# Band gaps across crystals of space group Cmmm

I ran 6 crystals of space group Cmmm through VASP at the r2SCAN+D3(BJ) level. The table gives their band gaps. All crystal structures come from an earlier relaxation with PBE. I didn't calculate the mean atomic mass. It's taken from the formula of each crystal.

| crystal | mean atomic mass (u) | band gap (eV) |
|---|---|---|
| Ba2I2O | 108.89 | 3.09 |
| Sr2I2O | 89.01 | 2.95 |
| Ca2I2O | 69.99 | 2.27 |
| LaEuAl8 | 50.67 | 0.00 |
| SrEuAl8 | 45.54 | 0.00 |
| GaCuO2 | 41.32 | 0.00 |

Band gap and mean atomic mass tend to go together. Where the band gap is larger, the mean atomic mass is usually higher too. The 3 crystals that contain iodine have a mean band gap of 2.77 eV. The others average 0.00 eV.